# Change in volume per atom, distance to the site's neighbours and substitution energy for a set of point defects in crystals that contain antimony

The table below lists the change in volume per atom, distance to the site's neighbours and substitution energy of 7 point defects in crystals that contain antimony, calculated with MACE-MPA-0+D3(BJ) in MACE.

```
crystal       crystal structure                      defect  change in volume (%)  mean distance to neighbours (Å)  substitution energy (eV)
Al3Ga3Sb4As2                 Cm  Si-doped, cell of 24 atoms                -2.126                             2.41                      0.67
SbSeI                      Pnma   S-doped, cell of 24 atoms                -0.746                             2.65                     -0.12
Sb4Te5Se                   P2/m  As-doped, cell of 40 atoms                -0.680                             2.97                      0.94
Sb2As2Te3Se3                R3m  Bi-doped, cell of 30 atoms                -0.677                             3.01                      1.11
Bi3SbTe5Se                  R3m   S-doped, cell of 40 atoms                -0.451                             2.79                      0.02
Sb2Se3                     Pnma  As-doped, cell of 40 atoms                -0.327                             2.72                      0.92
Sb4Se3S3                 Pmc2_1  Te-doped, cell of 40 atoms                 0.969                             3.10                      0.46
```

Of all entries, Si-doped Al3Ga3Sb4As2 has the smallest distance to the site's neighbours at 2.41 Å, and Te-doped Sb4Se3S3 the largest at 3.10 Å. Where the distance to the site's neighbours is larger, the change in volume per atom is mostly larger as well.

For As-doped Sb4Te5Se (distance to the site's neighbours 2.97 Å, change in volume per atom -0.680 %) and As-doped Sb2Se3 (distance to the site's neighbours 2.72 Å, change in volume per atom -0.327 %), the tendency fails: the larger distance to the site's neighbours belongs to As-doped Sb4Te5Se, yet its change in volume per atom is smaller. The 3 crystals that contain tellurium have a mean distance to the site's neighbours of 2.92 Å, and the others one of 2.72 Å. These are neutral defects, and the energies assume that atoms are exchanged with the pure elements.